Below are 10 crystals of space group Pmmm with their shear modulus, longitudinal speed of sound, mean nearest-neighbour distance and Poisson's ratio, as calculated using LAMMPS with EAM.

| crystal | shear modulus (GPa) | longitudinal speed of sound (km/s) | mean nearest-neighbour distance (Å) | Poisson's ratio |
|---|---|---|---|---|
| TiTaW2 | 96.0 | 4.77 | 2.79 | 0.3012 |
| TiTaW6 | 128.1 | 5.03 | 2.76 | 0.2881 |
| CoAg3 | 42.7 | 4.20 | 2.75 | 0.3437 |
| CuPd3 | 48.7 | 4.66 | 2.68 | 0.3754 |
| Fe3Co3Pt2 | 41.6 | 4.25 | 2.54 | 0.3909 |
| Co2NiPd | 53.7 | 4.97 | 2.52 | 0.3544 |
| CoNiCu2 | 68.2 | 5.15 | 2.51 | 0.2978 |
| Fe2CoNi | 46.2 | 4.91 | 2.51 | 0.3516 |
| Fe3Ni8Au | 57.5 | 4.76 | 2.50 | 0.3295 |
| CoNi2Cu3 | 66.4 | 5.02 | 2.49 | 0.2895 |

- Of all entries, TiTaW6 has the highest shear modulus at 128.1 GPa, while Fe3Co3Pt2 has the lowest at 41.6 GPa.
- Where shear modulus is higher, Poisson's ratio is usually lower.
- One exception: TiTaW2 has the higher shear modulus (96.0 GPa against 66.4 GPa for CoNi2Cu3), yet its Poisson's ratio (0.3012) is higher than that of CoNi2Cu3 (0.2895).
- Splitting the table, the 6 crystals that contain cobalt average 53.1 GPa in shear modulus, while the remaining ones average 82.6 GPa.